This table holds calculated shear modulus, density, elastic constant C11 and elastic constant C12 for 9 crystals of space group I-4m2. The method was MACE-MPA-0, run in MACE.

```
crystal    shear modulus (GPa)  density (g/cm³)  C11 (GPa)  C12 (GPa)
Si2C                     72.09             2.90      243.7      60.80
Hf2SiSnO8                52.58             7.12      312.4     108.66
TaAl2Ni                  48.90             8.26      204.7     182.18
Ni3Pd3Sb2                43.18            10.32      189.6     111.85
Al3AsP2                  42.05             2.80      159.2      44.90
Ga3AsP2                  41.86             4.40      139.6      36.89
AlIn2P3                  35.19             3.95      136.0      35.18
NbAl2Co                  30.71             5.80      182.7     179.35
In3AsP2                  26.14             4.82      105.0      33.55
```

The highest elastic constant C11 belongs to Hf2SiSnO8, with 312.4 GPa. The lowest elastic constant C11 belongs to In3AsP2, with 105.0 GPa. Crystals with a higher elastic constant C11 tend to have a higher shear modulus as well. The rule is not strict. Compare NbAl2Co and Ga3AsP2. NbAl2Co has the higher elastic constant C11, 182.7 GPa against 139.6 GPa. But its shear modulus, 30.71 GPa, is lower than the 41.86 GPa of Ga3AsP2. Look at this series, where one element moves down a group: Al3AsP2 159.2 GPa, Ga3AsP2 139.6 GPa, In3AsP2 105.0 GPa. The elastic constant C11 falls at every step. 4 crystals in the table contain phosphorus. Their mean elastic constant C11 is 134.9 GPa. The rest average 226.6 GPa.